**Calculated surface energy and mean nearest-neighbour distance for films with (001) faces that contain selenium**

For 16 films with (001) faces that contain selenium I calculated the surface energy and mean nearest-neighbour distance with PET-MAD-S 1.6, using UPET. The results are in the table.

```
crystal          crystal structure    film  surface energy (J/m²)  mean nearest-neighbour distance (Å)
SnSe(001)                rock salt  17.8 Å                   0.11                                2.739
KSbSe2(001)                   P2/c   6.3 Å                   0.14                                2.724
PdSe2(001)                    Pa-3  12.5 Å                   0.27                                2.451
CdSe2O5(001)                  C2/c   5.2 Å                   0.29                                1.752
BaTiAg2Se4(001)               I222  12.6 Å                   0.29                                2.572
PbSe(001)                rock salt   9.1 Å                   0.31                                2.996
CuSe2(001)                    Pnnm   9.5 Å                   0.39                                2.378
Ag2Se(001)              P2_12_12_1  15.4 Å                   0.41                                2.628
CaSe(001)                rock salt  14.7 Å                   0.44                                2.943
MgSe(001)                rock salt   8.2 Å                   0.44                                2.686
Cd3Se2S(001)                  Immm  17.7 Å                   0.59                                2.727
Nb5Se2S2(001)                 C2/m  20.8 Å                   0.70                                2.545
IrSnSe(001)                 P2_1/c   8.9 Å                   0.93                                2.481
TiSe(001)                     Pnma  15.7 Å                   0.97                                2.537
RuSe2(001)                    Pa-3   6.0 Å                   1.06                                2.418
Pd4Se(001)                 P-42_1c   8.5 Å                   1.32                                2.455
```

The mean nearest-neighbour distance did not follow the surface energy in any clear way here. The lowest surface energy belonged to SnSe(001) (0.11 J/m²) and the highest surface energy to Pd4Se(001) (1.32 J/m²).